### Crystals that contain silicon: minimum direct gaps

Values for minimum direct gaps of 8 crystals that contain silicon come from N12-SX calculations run in VASP 6.6.1. Geometries come from an earlier relaxation with r2SCAN. The mean atomic mass needs no calculation, just the formula.

<table>
<tr><th>crystal</th><th>structure</th><th>mean atomic mass (u)</th><th>minimum direct gap (eV)</th></tr>
<tr><td>SiO2</td><td>P3_221</td><td>20</td><td>8.38</td></tr>
<tr><td>Zn2SiSnO6</td><td>R3</td><td>37</td><td>4.26</td></tr>
<tr><td>SiS2</td><td>P3_221</td><td>31</td><td>3.80</td></tr>
<tr><td>SiSe2</td><td>P3_221</td><td>62</td><td>2.77</td></tr>
<tr><td>MgSiSe3</td><td>R-3</td><td>58</td><td>1.94</td></tr>
<tr><td>Cu2SiSe3</td><td>Cc</td><td>65</td><td>1.46</td></tr>
<tr><td>SiGe3</td><td>P-3m1</td><td>61</td><td>1.09</td></tr>
<tr><td>Ru2SiGe</td><td>P2_1</td><td>76</td><td>0.88</td></tr>
</table>

The mean atomic mass and the minimum direct gap tend to move in opposite directions: higher mean atomic mass, smaller minimum direct gap. An exception: Zn2SiSnO6 has a higher mean atomic mass than SiS2 (37 u, 31 u), and still its minimum direct gap is larger (4.26 eV, 3.80 eV). The minimum direct gap ranges from 0.88 eV for Ru2SiGe to 8.38 eV for SiO2.